The maximum shift of a host atom, defect formation energy and maximum gap near the Fermi level of oxygen interstitials

For 14 oxygen interstitials, the maximum shift of a host atom, defect formation energy and maximum gap near the Fermi level were calculated with PBEsol, using Quantum ESPRESSO, and are collected in the table below.

```
crystal,crystal structure,defect,max. shift of a host atom (Å),defect formation energy (eV),max. gap near the Fermi level (eV)
Si,diamond,"O interstitial, cell of 33 atoms",0.40,-2.6,0.4
Al2AsP,P-4m2,"O interstitial, cell of 33 atoms",0.44,-2.0,1.3
YAuO2,P6_3/mmc,"O interstitial, cell of 33 atoms",0.44,-0.2,0.9
NaNbO3,R-3,"O interstitial, cell of 41 atoms",0.94,0.8,3.6
CsCl,CsCl type,"O interstitial, cell of 33 atoms",0.49,1.0,3.4
V2MnO6,C2/m,"O interstitial, cell of 28 atoms",0.52,1.2,0.5
BaSrTi2O6,I4mm,"O interstitial, cell of 31 atoms",0.75,1.7,2.0
ZrHf2TiO8,Pm,"O interstitial, cell of 25 atoms",0.53,1.7,2.6
ZrO2,P4_2/nmc,"O interstitial, cell of 49 atoms",0.92,1.8,4.0
AlGaIn2O6,P-6m2,"O interstitial, cell of 31 atoms",0.80,1.8,2.1
ScGa2InO6,R3,"O interstitial, cell of 41 atoms",0.58,1.9,2.5
AlGaO3,R3,"O interstitial, cell of 41 atoms",1.13,2.2,3.5
GeO2,Pbcn,"O interstitial, cell of 25 atoms",0.48,4.0,1.6
SiO2,rutile,"O interstitial, cell of 49 atoms",0.59,5.4,5.3
```

With 1.13 Å, the maximum shift of a host atom of the O interstitial in AlGaO3 is the largest in the table. The maximum shift of a host atom of the O interstitial in Si, 0.40 Å, is the smallest. The maximum shift of a host atom mostly follows the maximum gap near the Fermi level: crystals with a larger maximum gap near the Fermi level generally show a larger maximum shift of a host atom. Not every pair follows the tendency. The O interstitial in CsCl has the larger maximum gap near the Fermi level (3.4 eV, compared with 2.0 eV for the O interstitial in BaSrTi2O6), yet its maximum shift of a host atom is smaller (0.49 Å, compared with 0.75 Å). The 11 crystals that contain oxygen have a mean maximum shift of a host atom of 0.70 Å. For the others, the mean is 0.44 Å.

Defect energies here are for neutral defects, with atoms exchanged with the pure elements.